**Young's modulus, formation energy and volume per atom for crystals of three elements**

The table below gives the Young's modulus, formation energy and volume per atom of 16 crystals of three elements, which I calculated with SevenNet-l3i5 in SevenNet.

| crystal | structure | Young's modulus (GPa) | formation energy (eV/atom) | volume per atom (Å³) |
|---|---|---|---|---|
| BaSrAs | I4/mmm | 29 | -0.83 | 35.78 |
| In3Sb2P | Pmm2 | 46 | -0.14 | 32.98 |
| HfGeO4 | F-43m | 50 | -2.48 | 25.62 |
| SnSiO4 | F-43m | 59 | -1.98 | 22.76 |
| Al7As4P3 | C2 | 92 | -0.57 | 22.20 |
| Al2AsP | Ima2 | 93 | -0.57 | 22.01 |
| Pd4SiGe3 | Pm | 73 | -0.48 | 16.31 |
| GeSn2N4 | P2_1/m | 109 | 0.17 | 15.77 |
| ZrTa3Si8 | Cm | 158 | -0.47 | 15.46 |
| SiSn5C6 | P31m | 189 | 0.62 | 15.08 |
| La3AlO6 | Amm2 | 129 | -3.26 | 14.87 |
| W2MoSi6 | C2/m | 256 | -0.41 | 13.68 |
| HfGeO3 | cubic perovskite | 178 | -2.13 | 13.67 |
| Ni2SiGe | P2_1/m | 125 | -0.41 | 12.86 |
| Mg2Ge3O8 | P6_3mc | 179 | -1.98 | 10.69 |
| Si3SnO8 | Imm2 | 350 | -2.25 | 9.12 |

The formation energy ranges from -3.26 eV/atom for La3AlO6 to 0.62 eV/atom for SiSn5C6. There is no evident tendency linking formation energy and volume per atom among these entries. I find a mean formation energy of -2.35 eV/atom for the 6 crystals that contain oxygen and of -0.31 eV/atom for the remainder.